## Density of states near the Fermi level and work function for a set of films that contain strontium

The density of states near the Fermi level and work function of 15 films that contain strontium were obtained from LDA calculations run in SIESTA 5.4.2, and the results are tabulated here. The crystal structures had been relaxed with PBEsol before these calculations.

| crystal | crystal structure | film | DOS within 0.2 eV of the Fermi level (states/eV per atom) | work function (eV) |
|---|---|---|---|---|
| Ba2SrSi6(010) | C2/m | 8.0 Å | 0.32 | 3.2 |
| BaSrVO4(001) | – | 13 Å, Ba at the surface | 0.32 | 0.8 |
| SrSnP(100) | P4/nmm | 4.3 Å | 0.34 | 3.3 |
| Sr2VO4(001) | – | 13 Å, Sr at the surface | 0.36 | 1.6 |
| SrVPbO4(001) | – | 13 Å, Pb at the surface | 0.39 | 2.9 |
| SrCaVO4(001) | – | 13 Å, Ca at the surface | 0.40 | 2.5 |
| Sr2CoCu2S2O2(100) | I4/mmm | 7.6 Å | 0.44 | 4.1 |
| SrNiCuAs2(100) | I-4m2 | 6.2 Å | 0.53 | 3.6 |
| Sr2N(11-20) | R-3m | 5.7 Å | 0.62 | 1.1 |
| SrCu2O3(100) | Cmmm | 5.9 Å | 0.72 | 4.4 |
| SrAlGa(11-20) | P-6m2 | 8.7 Å | 0.75 | 3.3 |
| BaSrCuO3(010) | Imm2 | 4.0 Å | 0.76 | 3.1 |
| BaSrAlGa3(11-20) | P3m1 | 8.8 Å | 0.79 | 2.9 |
| SrNiO2(001) | Cmcm | 5.6 Å | 0.81 | 3.2 |
| BaSrCa8(110) | P4/m | 12.4 Å | 1.12 | 1.6 |

Sorting the crystals by work function did not bring the densities of states near the Fermi level into any clear order. Of the crystals in the table, 4 contain vanadium. Their density of states near the Fermi level averaged 0.37 states/eV per atom, whereas the others averaged 0.65 states/eV per atom.